The table below lists the mean nearest-neighbour distance and density of 17 crystals of space group P-4m2, calculated with PBE+D4 in CP2K.

| crystal | mean nearest-neighbour distance (Å) | density (g/cm³) |
|---|---|---|
| CuAuBr2 | 2.711 | 7.508 |
| In4BiSb3 | 2.860 | 5.912 |
| Hg2SeS | 2.607 | 7.612 |
| Hg2TeSe | 2.739 | 7.726 |
| Al2SbAs | 2.533 | 4.013 |
| Ga2SbAs | 2.546 | 5.396 |
| ZnHgS2 | 2.402 | 6.058 |
| Ga2AsN | 2.145 | 5.693 |
| Rb3K3Ag2O2 | 2.951 | 3.100 |
| In4SbAsP2 | 2.624 | 5.181 |
| Ga4BiSb3 | 2.677 | 5.939 |
| B2SbAs | 2.143 | 5.756 |
| Ga2SbP | 2.465 | 5.015 |
| Cu2BrN | 2.094 | 5.675 |
| Zn2SeS | 2.374 | 4.740 |
| In2SbP | 2.657 | 5.239 |
| GaInSb2 | 2.719 | 5.555 |

Of all entries, Rb3K3Ag2O2 has the largest mean nearest-neighbour distance at 2.951 Å, while Cu2BrN has the smallest at 2.094 Å. Mean nearest-neighbour distance and density do not appear to be related in any clear way here. Each step in B2SbAs 2.143 Å, Al2SbAs 2.533 Å, Ga2SbAs 2.546 Å swaps one element for a heavier member of the same group, and each step raises the mean nearest-neighbour distance. Hg2TeSe and GaInSb2 have nearly the same mean nearest-neighbour distance (2.739 Å and 2.719 Å) but clearly different densities (7.726 g/cm³ and 5.555 g/cm³).